**Log entry: elastic constant C11 and transverse speed of sound of crystals that contain manganese**

Table of elastic constant C11 and transverse speed of sound for 15 crystals that contain manganese. The calculations were done in UPET with PET-OMat-S. Mean atomic mass comes straight from the formula, not from the calculations.

```
crystal     structure  mean atomic mass (u)  C11 (GPa)  transverse speed of sound (km/s)
NbMn             R-3m                    74        258                             1.796
K6MnCl8         Fm-3m                    38         33                             2.136
Ta3Mn3Al2         R3m                    95        248                             2.257
Mn6GePb        P4/mmm                    76        199                             2.515
KMnO2           I-42d                    32        120                             2.517
Mn6FePtN2      P4/mmm                    61        169                             2.522
MnFeCoSn        F-43m                    72        212                             2.797
TiVMnNi          P4mm                    53        272                             2.855
La2MnCoO6       Fm-3m                    49        243                             2.976
Mn2FeNi          P4mm                    56        236                             3.019
TiMnAlPt        F-43m                    81        322                             3.254
Mn6FeNi          Pm-3                    56        300                             3.314
Mn3GaC          Pm-3m                    49        319                             3.322
Mn4Co2SiGe      P-4m2                    55        354                             3.577
TiMnAl2O6          R3                    25        332                             4.551
```

The elastic constant C11 of Mn4Co2SiGe is highest in the table at 354 GPa, while that of K6MnCl8 is lowest at 33 GPa. There is a general tendency for a higher transverse speed of sound to come with a higher elastic constant C11. Mn6FePtN2 and NbMn don't fit this. The transverse speed of sound of Mn6FePtN2 is higher (2.522 km/s vs. 1.796 km/s), but its elastic constant C11 of 169 GPa is lower than the 258 GPa of NbMn. Mean elastic constant C11: 309 GPa for the 3 crystals that contain titanium, 224 GPa for all others. Whether all of these crystals can be made is not something these calculations tell us, and some of them exist only on paper.